**Table of change in volume per atom and substitution energy: molybdenum-doped crystals**

This table holds calculated change in volume per atom and substitution energy for 12 molybdenum-doped crystals. The calculations were done in VASP at the PBE level.

| crystal | crystal structure | defect | change in volume (%) | substitution energy (eV) |
|---|---|---|---|---|
| WSi2 | I4/mmm | Mo-doped, cell of 27 atoms | -0.072 | -0.48 |
| Nb | bcc | Mo-doped, cell of 32 atoms | -0.463 | -0.22 |
| Nb3W | Fm-3m | Mo-doped, cell of 32 atoms | -0.062 | -0.11 |
| Al3Ir | P6_3/mmc | Mo-doped, cell of 48 atoms | 0.532 | -0.10 |
| NbCrN | P4/nmm | Mo-doped, cell of 24 atoms | 1.494 | 0.07 |
| Ti | hcp | Mo-doped, cell of 36 atoms | -0.348 | 0.59 |
| HfNbW2C3 | R3m | Mo-doped, cell of 28 atoms | -0.853 | 0.67 |
| TaNbAsP | Pc | Mo-doped, cell of 32 atoms | -0.546 | 0.96 |
| TaNb3N4 | P-6m2 | Mo-doped, cell of 32 atoms | -0.483 | 1.26 |
| K2NbBiO6 | Fm-3m | Mo-doped, cell of 40 atoms | 1.115 | 1.77 |
| Li2NbBiO6 | R3 | Mo-doped, cell of 40 atoms | 0.460 | 1.83 |
| MgTa2O6 | P4_2/mnm | Mo-doped, cell of 36 atoms | -0.498 | 3.85 |

The largest change in volume per atom in the table belongs to Mo-doped NbCrN, at 1.494 %. The smallest belongs to Mo-doped HfNbW2C3, at -0.853 %. Knowing the change in volume per atom of a crystal in this table tells little about its substitution energy.

We treat the defects as neutral, and the energies given are for exchange of atoms with the pure elements.